### Table of crystals that contain lead with band gaps

Below are 8 crystals that contain lead. Their band gaps were calculated with RPBE. The program was Quantum ESPRESSO. The structures used here come from an earlier relaxation with PBE. Unlike the other values, the mean atomic mass is fixed by the formula.

```
crystal,structure,band gap (eV),mean atomic mass (u)
ZnPb,CsCl type,0.000,136
SiPb,wurtzite,0.000,118
Ge2Sn2Pb3C3,P3m1,0.000,104
TaPb2BiO6,Fm-3m,0.852,90
Ta2Pb2O7,Fd-3m,1.682,81
ZrTi2Pb3O9,Pm,2.240,64
BaTi2PbO6,P4/mmm,1.884,54
Sc2ZrPbO6,Pmn2_1,3.135,48
```

Averaged over the 5 crystals that contain oxygen, the band gap is 1.959 eV. Averaged over the others, it is 0.000 eV. Crystals with a larger band gap mostly have a lower mean atomic mass. Not every pair follows the trend. For ZrTi2Pb3O9, the band gap is 2.240 eV and the mean atomic mass is 64 u. For BaTi2PbO6, they are 1.884 eV and 54 u. So ZrTi2Pb3O9 has the larger band gap but the higher mean atomic mass.